This table collects the calculated bulk modulus and Young's modulus of 10 crystals of four elements. All values come from PET-OMAD-S calculations carried out in UPET 0.3.1.

| crystal | bulk modulus (GPa) | Young's modulus (GPa) |
|---|---|---|
| Hg4TeSe2S (Cm) | 48 | 35.0 |
| Cs2Cd2Br5Cl (I4/mmm) | 30 | 35.8 |
| Mg2AlAuTe4 (I-42m) | 43 | 37.2 |
| Li4CdPdPb2 (R3m) | 46 | 42.0 |
| GaInSbP (Pmm2) | 56 | 66.0 |
| Al2Ga2InAs5 (Imm2) | 63 | 83.5 |
| SiGe4SnC6 (Cm) | 172 | 309.0 |
| HfMoCN (P-3m1) | 275 | 388.2 |
| TiTa2VC4 (P2/m) | 282 | 416.7 |
| Ti2NbW3N6 (P3m1) | 326 | 490.6 |

Crystals with a higher bulk modulus tend to have a higher Young's modulus as well. Compare Hg4TeSe2S with Mg2AlAuTe4: the bulk modulus is 48 GPa for Hg4TeSe2S and 43 GPa for Mg2AlAuTe4, so higher for Hg4TeSe2S, whereas the Young's modulus of Hg4TeSe2S, 35.0 GPa, is lower than that of Mg2AlAuTe4, 37.2 GPa.